# Films that contain germanium: calculated ionisation energy and minimum direct gap

Calculations with HSE06@PBE in GPAW supplied the ionisation energy and minimum direct gap shown here for 10 films that contain germanium. Geometries come from an earlier relaxation with PBEsol.

| crystal | crystal structure | film | ionisation energy (eV) | minimum direct gap (eV) |
|---|---|---|---|---|
| Ag2GeS3(100) | Cmc2_1 | 17.5 Å | 6.32 | 1.927 |
| GeS(11-20) | R3m | 7.5 Å | 5.17 | 1.464 |
| K2GeF6(10-10) | P-3m1 | 9.7 Å | 9.23 | 8.333 |
| ZrGeTe4(110) | Cmc2_1 | 7.7 Å | 5.08 | 1.226 |
| Ge2SnC3(010) | Imm2 | 10.0 Å, H-capped | 4.80 | 2.779 |
| Si5Ge(100) | I-4m2 | 7.7 Å, H-capped | 5.07 | 1.878 |
| CdGeP2(110) | I-42d | 10.1 Å | 5.79 | 1.773 |
| Ge2N2O(110) | Cmc2_1 | 4.9 Å | 7.52 | 3.481 |
| HfGeO4(001) | I4_1/a | 5.2 Å | 8.71 | 5.578 |
| SiGeO4(001) | P-42_1m | 11.2 Å | 7.80 | 2.886 |

Sorting by ionisation energy shows a tendency: the higher the ionisation energy, the larger the minimum direct gap, with some departures. GeS(11-20) and Ge2SnC3(010) run against this tendency: GeS(11-20) has the higher ionisation energy of the two (5.17 eV against 4.80 eV), yet its minimum direct gap is smaller (1.464 eV against 2.779 eV).

Crystals that contain oxygen, 3 in all, reach a mean ionisation energy of 8.01 eV. The remaining ones come to 5.92 eV. At 9.23 eV, the ionisation energy of K2GeF6(10-10) is the highest listed. Ge2SnC3(010) sits at the other end with 4.80 eV.